**Values of density, volume per atom and effective electron mass calculated for crystals that contain aluminium**

For 6 crystals that contain aluminium, the density, volume per atom and effective electron mass were calculated with AM05. The calculations were performed with SIESTA 5.4.2, and the results are collected in the table. Mean atomic masses were obtained from the chemical formulas rather than from the calculations. It should be kept in mind that these calculations give no indication of whether all of the crystals can be prepared. Some of them exist only on paper.

```
crystal,structure,density (g/cm³),volume per atom (Å³),mean atomic mass (u),electron mass (mₑ)
KAlSiO4,P31c,2.6,14.631,23,0.48
Al6Cd4SO12,I-43m,3.9,15.280,36,0.36
Ga3AlN4,P3m1,5.4,11.253,37,0.20
AlGa2InO6,Cm,5.5,11.366,38,0.24
AlGaIn2N4,I-4,6.0,13.197,48,0.13
La5AlO9,P3m1,6.4,15.078,58,0.91
```

The largest effective electron mass in the table is found for La5AlO9, at 0.91 mₑ, and the smallest for AlGaIn2N4, at 0.13 mₑ. In general, a larger volume per atom is accompanied by a larger effective electron mass. One deviation from the trend is found when Al6Cd4SO12 is compared with KAlSiO4: with a larger volume per atom (15.280 Å³ against 14.631 Å³), Al6Cd4SO12 nevertheless has an effective electron mass that is smaller (0.36 mₑ against 0.48 mₑ). A mean effective electron mass of 0.19 mₑ is obtained for the 3 crystals that contain gallium, compared with 0.58 mₑ for the rest.